### Volumes per atom for a set of crystals of space group P4/mbm

For 11 crystals of space group P4/mbm, the volumes per atom were calculated with VASP 6.6.1 at the LDA level and are given in the table. The mean atomic mass depends only on the formula and is therefore not a calculated result.

| crystal | mean atomic mass (u) | volume per atom (Å³) |
|---|---|---|
| YB4 | 26.43 | 9.751 |
| LiTaO3 | 47.18 | 11.067 |
| NaTaO3 | 50.39 | 11.591 |
| Sr2ZrRuO6 | 46.35 | 12.360 |
| SrHfO3 | 62.82 | 13.145 |
| Ta3Be2 | 112.17 | 13.538 |
| Sc2Ni2Sn | 65.20 | 15.873 |
| Hf3Si2 | 118.33 | 17.192 |
| Ca2Au2Pb | 136.26 | 23.327 |
| La3Si2 | 94.58 | 26.163 |
| WSe3 | 105.19 | 32.242 |

- WSe3 has the largest volume per atom (32.242 Å³) and YB4 the smallest (9.751 Å³).
- There is a tendency for the mean atomic mass to be higher in crystals whose volume per atom is larger.
- One exception is La3Si2. Its volume per atom is larger than that of Ta3Be2 (26.163 Å³ against 13.538 Å³), but its mean atomic mass, 94.58 u, is lower than that of Ta3Be2, 112.17 u.
- The 4 crystals that contain oxygen have a mean volume per atom of 12.041 Å³. For the others, the mean is 19.727 Å³.